## Crystals that contain tellurium: minimum direct gap and mean nearest-neighbour distance

Calculated minimum direct gap and mean nearest-neighbour distance of 9 crystals that contain tellurium. Method vdW-DF-cx, program VASP.

```
crystal             minimum direct gap (eV)  mean nearest-neighbour distance (Å)
Zn5TeS4 (R3m)                         0.152                               2.3532
In4TeSe2S (P3m1)                      0.290                               2.6762
Ga4TeSe2S (P3m1)                      0.541                               2.4609
AlGa2InTe4 (P3m1)                     0.598                               2.6356
CdTe (R3m)                            0.638                               2.8214
LiSbTe2 (R-3m)                        0.744                               3.0035
MoTeS (R3m)                           1.296                               2.5197
Al4TeSe2S (P3m1)                      1.330                               2.4813
BeTe (zinc blende)                    3.671                               2.4446
```

Mean nearest-neighbour distance shows no clear dependence on minimum direct gap among these crystals. With one element replaced down its group (Al4TeSe2S 1.330 eV, Ga4TeSe2S 0.541 eV, In4TeSe2S 0.290 eV), minimum direct gap goes down at each step. BeTe has the largest minimum direct gap (3.671 eV), and Zn5TeS4 has the smallest minimum direct gap (0.152 eV).